What follows is a table of lattice parameter a, density and minimum direct gap for 6 crystals of space group P31m that contain nitrogen, computed with VASP at the SCAN level. The column with the mean atomic mass is taken from the formula of each crystal rather than from the calculations.

| crystal | mean atomic mass (u) | a (Å) | density (g/cm³) | minimum direct gap (eV) |
|---|---|---|---|---|
| YIn5N6 | 62.25 | 6.2125 | 6.48 | 0.8 |
| ScIn5N6 | 58.59 | 6.1339 | 6.32 | 0.9 |
| AlIn5N6 | 57.09 | 6.0037 | 6.53 | 0.6 |
| In5BN6 | 55.75 | 5.8488 | 6.90 | 0.4 |
| AlGa2In3N6 | 49.58 | 5.7869 | 6.21 | 0.9 |
| Al3B3SbP2N3 | 28.26 | 5.5889 | 3.82 | 0.9 |

The mean atomic mass and the lattice parameter a put the crystals in an identical order throughout the table. Averaged over the 3 crystals that contain aluminium, the lattice parameter a is 5.7932 Å. For the remaining crystals the mean is 6.0651 Å. Of all entries, YIn5N6 has the largest lattice parameter a, at 6.2125 Å, while Al3B3SbP2N3 has the smallest lattice parameter a, at 5.5889 Å.